The data set covers 10 crystals of space group P4/mmm. For each of them the density, volume per atom and density of states near the Fermi level were calculated in GPAW with PBE, and the results are listed in the table.

```json
[
  {"crystal": "Cs2LiGaI6", "density (g/cm³)": 4.4, "volume per atom (Å³)": 41.994, "DOS within 0.2 eV of the Fermi level (states/eV per atom)": 0.26},
  {"crystal": "Ba2CuTeO2", "density (g/cm³)": 6.0, "volume per atom (Å³)": 22.807, "DOS within 0.2 eV of the Fermi level (states/eV per atom)": 0.40},
  {"crystal": "BaGa4Au3", "density (g/cm³)": 9.3, "volume per atom (Å³)": 22.453, "DOS within 0.2 eV of the Fermi level (states/eV per atom)": 0.43},
  {"crystal": "ScAgSe2", "density (g/cm³)": 6.0, "volume per atom (Å³)": 21.503, "DOS within 0.2 eV of the Fermi level (states/eV per atom)": 0.34},
  {"crystal": "Ta3Al5", "density (g/cm³)": 8.5, "volume per atom (Å³)": 16.474, "DOS within 0.2 eV of the Fermi level (states/eV per atom)": 0.44},
  {"crystal": "TaCu2Ru", "density (g/cm³)": 12.1, "volume per atom (Å³)": 13.980, "DOS within 0.2 eV of the Fermi level (states/eV per atom)": 0.65},
  {"crystal": "Al2NiRh", "density (g/cm³)": 6.9, "volume per atom (Å³)": 12.931, "DOS within 0.2 eV of the Fermi level (states/eV per atom)": 0.44},
  {"crystal": "SrFeC2N", "density (g/cm³)": 4.8, "volume per atom (Å³)": 12.657, "DOS within 0.2 eV of the Fermi level (states/eV per atom)": 0.80},
  {"crystal": "MnNi2Mo", "density (g/cm³)": 8.8, "volume per atom (Å³)": 12.613, "DOS within 0.2 eV of the Fermi level (states/eV per atom)": 0.85},
  {"crystal": "CoNiSi2", "density (g/cm³)": 6.5, "volume per atom (Å³)": 11.064, "DOS within 0.2 eV of the Fermi level (states/eV per atom)": 0.58}
]
```

The volume per atom ranges from 11.064 Å³ for CoNiSi2 up to 41.994 Å³ for Cs2LiGaI6. Across the table, crystals with a higher density of states near the Fermi level tend to have a smaller volume per atom, although the trend is not strict. One departure from this trend is SrFeC2N: its density of states near the Fermi level of 0.80 states/eV per atom is higher than that of CoNiSi2 (0.58 states/eV per atom), yet its volume per atom, 12.657 Å³, is larger than the 11.064 Å³ of CoNiSi2. Splitting the table into the 3 crystals that contain nickel and all others gives mean volumes per atom of 12.203 Å³ and 21.695 Å³, respectively.